The table lists the maximum zone-centre phonon frequency without LO shift and shear modulus of 10 crystals of space group C2/m that contain copper. We calculate all values with EAM in LAMMPS.

| crystal | max. phonon at Γ, no LO shift (cm⁻¹) | shear modulus (GPa) |
|---|---|---|
| Al3Cu4 | 381.1 | 54 |
| Co3Cu | 309.4 | 62 |
| AlCu5 | 302.4 | 52 |
| CoCu3 | 290.4 | 55 |
| CoCu4 | 276.1 | 53 |
| NiCu7 | 262.6 | 53 |
| NiCu6 | 255.4 | 53 |
| Cu3Au2 | 227.3 | 48 |
| CuAu2Pt3 | 193.6 | 48 |
| CuAu7 | 154.7 | 12 |

Co3Cu has the highest shear modulus in the table (62 GPa), and CuAu7 has the lowest shear modulus (12 GPa). The maximum zone-centre phonon frequency without LO shift and the shear modulus mostly rise together: a higher maximum zone-centre phonon frequency without LO shift usually comes with a higher shear modulus. The trend breaks for AlCu5 and CoCu4. Although the maximum zone-centre phonon frequency without LO shift of AlCu5 is higher (302.4 cm⁻¹, compared with 276.1 cm⁻¹ for CoCu4), the shear modulus of AlCu5 is lower (52 GPa, compared with 53 GPa).